Crystals that contain titanium compared by volume per atom, density and density of states near the Fermi level

Calculations with PBE in VASP 6.6.1 provided the volume per atom, density and density of states near the Fermi level of 8 crystals that contain titanium, which are summarized in the table below. Unlike the other columns, the mean atomic mass is taken from the formula and not from the calculations.

| crystal | structure | volume per atom (Å³) | density (g/cm³) | DOS within 0.2 eV of the Fermi level (states/eV per atom) | mean atomic mass (u) |
|---|---|---|---|---|---|
| Hf2Ti2NbC5 | R3m | 11.352 | 8.9 | 0.233 | 60.6 |
| ZrTiCrN3 | Imm2 | 10.323 | 6.2 | 0.361 | 38.9 |
| ZrTi2NbN4 | P4mm | 10.611 | 6.6 | 0.425 | 42.0 |
| Zr2TiWSi4 | Pm | 16.069 | 6.8 | 0.578 | 65.8 |
| SrTiRu2Si2 | P4mm | 20.344 | 5.4 | 0.680 | 65.6 |
| TiVWC | R3m | 13.199 | 9.3 | 0.781 | 73.7 |
| Ti2Pd3 | Cmcm | 15.715 | 8.8 | 0.843 | 83.0 |
| Ti2Co3Rh3 | P-4m2 | 12.922 | 9.3 | 1.210 | 72.7 |

The density of states near the Fermi level and the mean atomic mass tend to rise together: a higher density of states near the Fermi level usually comes with a higher mean atomic mass. An exception is found in ZrTiCrN3 and Hf2Ti2NbC5. The density of states near the Fermi level is 0.361 states/eV per atom for ZrTiCrN3 and 0.233 states/eV per atom for Hf2Ti2NbC5, so ZrTiCrN3 has the higher density of states near the Fermi level, while its mean atomic mass, 38.9 u, is lower than that of Hf2Ti2NbC5, 60.6 u.